### Table: Fermi velocity, density of states near the Fermi level and mean nearest-neighbour distance, crystals of four elements

Calculated Fermi velocity, density of states near the Fermi level and mean nearest-neighbour distance for 8 crystals of four elements (PBE, GPAW). The mean atomic mass is not a calculated result but follows from the formula.

```
crystal	mean Fermi velocity (×10⁵ m/s)	DOS within 0.2 eV of the Fermi level (states/eV per atom)	mean atomic mass (u)	mean nearest-neighbour distance (Å)
TiAlCoRh (P4mm)	2.62	0.66	59	2.567
TiAlCoMo (Pmmm)	2.94	1.11	57	2.602
MnGaNiAg (P4mm)	3.71	0.58	73	2.576
InAuTeSe (R3m)	4.25	0.24	130	2.718
CdSnTeSe (R3m)	4.85	0.15	109	2.978
TaAlCuAg (P4mm)	6.18	0.31	95	2.673
TiNbCN (P4/mmm)	7.40	0.37	42	2.183
ZnInNiSb (P3m1)	7.71	0.39	90	2.596
```

On the whole, crystals with a higher mean atomic mass also have a larger mean nearest-neighbour distance, though not without exception. Against the trend, MnGaNiAg has a mean nearest-neighbour distance of 2.576 Å, smaller than the 2.602 Å of TiAlCoMo, even though its mean atomic mass of 73 u is higher than the 57 u of TiAlCoMo.